Results for crystals of three elements: mean nearest-neighbour distance and degree of spin polarisation near the Fermi level

The table below lists the mean nearest-neighbour distance and degree of spin polarisation near the Fermi level I have calculated so far for 11 crystals of three elements, using PBEsol in the unnamed plane-wave code.

| crystal | mean nearest-neighbour distance (Å) | degree of spin polarisation (%) |
|---|---|---|
| BaVS3 (P6_3/mmc) | 2.54 | 81.7 |
| Fe2MoB4 (Immm) | 1.93 | 62.0 |
| Fe6AgPt (P4/mmm) | 2.60 | 59.7 |
| MnFe2Co (P4mm) | 2.41 | 50.0 |
| VBiSe4 (Cmmm) | 2.51 | 39.4 |
| Th2CoAu3 (P-6m2) | 2.82 | 31.8 |
| CeRu2Si2 (I4/mmm) | 2.53 | 23.1 |
| FeCuSe2 (P-42m) | 2.35 | 16.8 |
| In2NiCl4 (I4/mmm) | 2.52 | 14.8 |
| CoNi2Ru (C2/m) | 2.49 | 13.7 |
| Ti4Al3Ru (Im-3m) | 2.71 | 7.9 |

I find the highest degree of spin polarisation near the Fermi level for BaVS3, at 81.7 %, and the lowest degree of spin polarisation near the Fermi level for Ti4Al3Ru, at 7.9 %. I looked for a trend between mean nearest-neighbour distance and degree of spin polarisation near the Fermi level but found none that is clear in these data. I compared BaVS3 and CeRu2Si2, whose mean nearest-neighbour distance is almost the same at 2.54 Å and 2.53 Å. Their degree of spin polarisation near the Fermi level, however, is clearly different, 81.7 % for the first and 23.1 % for the second. For the 3 entries that contain ruthenium, I get a mean degree of spin polarisation near the Fermi level of 14.9 %. The other crystals give a mean of 44.5 %.